Calculated maximum shift of a host atom, maximum gap near the Fermi level and outward shift of the neighbours for magnesium vacancies

Using the unnamed code, the maximum shift of a host atom, maximum gap near the Fermi level and outward shift of the neighbours of the 9 magnesium vacancies collected in this table were computed with r2SCAN.

| crystal | crystal structure | defect | max. shift of a host atom (Å) | max. gap near the Fermi level (eV) | mean outward shift of neighbours (Å) |
|---|---|---|---|---|---|
| Mg2ZrTiS6 | R3 | Mg vacancy (site 2 of 2), cell of 39 atoms | 0.2 | 1.282 | 0.056 |
| MgAl2O4 | spinel | Mg vacancy, cell of 27 atoms | 0.1 | 4.873 | 0.109 |
| Mg2BiSb3O12 | Cmm2 | Mg vacancy (site 1 of 2), cell of 35 atoms | 0.1 | 0.694 | 0.054 |
| Mg6NiO8 | Fm-3m | Mg vacancy, cell of 29 atoms | 0.1 | 1.443 | 0.081 |
| Na6MgO4 | P6_3mc | Mg vacancy, cell of 43 atoms | 0.2 | 2.382 | 0.132 |
| Mg4ZnHgSe2S4 | Cm | Mg vacancy (site 3 of 4), cell of 23 atoms | 0.8 | 1.413 | 0.261 |
| Mg3Sb2 | P-3m1 | Mg vacancy (6-fold site), cell of 44 atoms | 0.1 | 0.544 | 0.013 |
| Mg3Zn2O5 | R-3m | Mg vacancy (site 2 of 2), cell of 39 atoms | 0.2 | 3.388 | 0.134 |
| Mg3Zn2S5 | I4/mmm | Mg vacancy (site 2 of 2), cell of 49 atoms | 0.3 | 1.415 | 0.095 |

Across the table, the maximum gap near the Fermi level ranges from 0.544 eV for the Mg vacancy in Mg3Sb2 to 4.873 eV for the Mg vacancy in MgAl2O4. There is a general tendency for the outward shift of the neighbours to be larger where the maximum gap near the Fermi level is larger.

An exception is the Mg vacancy in MgAl2O4: its maximum gap near the Fermi level (4.873 eV) is larger than that of the Mg vacancy in Mg4ZnHgSe2S4 (1.413 eV), yet its outward shift of the neighbours, 0.109 Å, is smaller than that of the Mg vacancy in Mg4ZnHgSe2S4 (0.261 Å). The crystals the Mg vacancy in Mg4ZnHgSe2S4 and the Mg vacancy in Mg3Zn2S5 have almost the same maximum gap near the Fermi level, 1.413 eV and 1.415 eV, but clearly different values of outward shift of the neighbours, 0.261 Å and 0.095 Å. The 5 crystals that contain oxygen have a mean maximum gap near the Fermi level of 2.556 eV, compared with 1.163 eV for the rest.